### Crystals that contain bromine: minimum direct gaps

The table below lists minimum direct gaps for 9 crystals that contain bromine, calculated with SCAN in VASP 6.6.1. Before these calculations, the structures were relaxed with PBEsol, which is not the method used here. The mean atomic mass in the table is not a result of the calculations. It follows directly from the chemical formula.

<table>
<tr><th>crystal</th><th>structure</th><th>mean atomic mass (u)</th><th>minimum direct gap (eV)</th></tr>
<tr><td>CsPbIBr2</td><td>P4/mmm</td><td>125.36</td><td>1.53</td></tr>
<tr><td>Cs2SnBr6</td><td>Fm-3m</td><td>95.99</td><td>1.65</td></tr>
<tr><td>CsPbBr3</td><td>cubic perovskite</td><td>115.96</td><td>1.83</td></tr>
<tr><td>CsPbBr3</td><td>Amm2</td><td>115.96</td><td>2.02</td></tr>
<tr><td>LiAlBr4</td><td>Cmmm</td><td>58.92</td><td>3.13</td></tr>
<tr><td>BaIBr</td><td>half-Heusler</td><td>114.71</td><td>4.50</td></tr>
<tr><td>RbBr</td><td>rock salt</td><td>82.69</td><td>4.93</td></tr>
<tr><td>CsBr</td><td>CsCl type</td><td>106.41</td><td>5.36</td></tr>
<tr><td>LiBr</td><td>rock salt</td><td>43.42</td><td>6.06</td></tr>
</table>

Of all entries, LiBr has the largest minimum direct gap (6.06 eV) and CsPbIBr2 the smallest (1.53 eV). As a tendency, the crystals whose minimum direct gap is larger show a lower mean atomic mass. CsBr and LiAlBr4 do not follow the tendency. The minimum direct gap is 5.36 eV for CsBr and 3.13 eV for LiAlBr4, so larger for CsBr, while the mean atomic mass of CsBr (106.41 u) is higher than that of LiAlBr4 (58.92 u). For the 3 entries that contain lead, the mean minimum direct gap comes to 1.79 eV. The rest of the table averages 4.27 eV.